Calculations with rSCAN in GPAW provide the band gaps of the 10 crystals of space group Cmmm compiled below. Before these calculations, all structures were relaxed with PBEsol. Unlike the other quantities, the mean atomic mass is obtained from the formula rather than from the calculations.

```
crystal    mean atomic mass (u)  band gap (eV)
SnSiO4                     35.1          2.892
Al2CoNi                    42.9          0.000
GeTeSe4                    86.0          0.000
Mg3CdF8                    28.1          5.663
ScTaO4                     48.3          3.051
VSi                        39.5          0.000
NbVS4                      45.3          0.000
Cs5Br2Cl3                  93.1          5.404
SiGeSn2O8                  38.8          2.126
TiSi                       38.0          0.000
```

The table reveals no consistent connection between band gap and mean atomic mass.